**Calculated volume per atom and formation energy of crystals of space group R-3m that contain nitrogen**

All values of volume per atom and formation energy in the table refer to 19 crystals of space group R-3m that contain nitrogen and were computed with UPET 0.3.1 at the PET-MAD-S 1.6 level.

| crystal | volume per atom (Å³) | formation energy (eV/atom) |
|---|---|---|
| Zr2Hf3N5 | 11.8 | −1.939 |
| Hf3Ti4N7 | 10.4 | −1.934 |
| Zr5HfN8 | 13.5 | −1.869 |
| CaHfN2 | 12.9 | −1.852 |
| Ti4NbN5 | 9.8 | −1.824 |
| Sr2NCl | 23.2 | −1.710 |
| HfTi2Nb2N5 | 10.5 | −1.635 |
| Hf5SiN8 | 12.3 | −1.631 |
| Zr7C3N4 | 12.6 | −1.626 |
| Zr2HfV2N5 | 10.7 | −1.624 |
| ZrAlN2 | 10.3 | −1.498 |
| Li4NF | 9.9 | −1.283 |
| TaNbCN | 11.1 | −0.978 |
| ScGa2InN4 | 10.6 | −0.611 |
| YGa4N5 | 10.4 | −0.468 |
| Li7Ag2N3 | 11.6 | −0.303 |
| Mo3N2 | 11.2 | −0.196 |
| GaInN2 | 11.0 | −0.015 |
| Si3Pb3N8 | 11.7 | 0.302 |

Comparing the formation energy with the volume per atom, we find no clear trend in this table.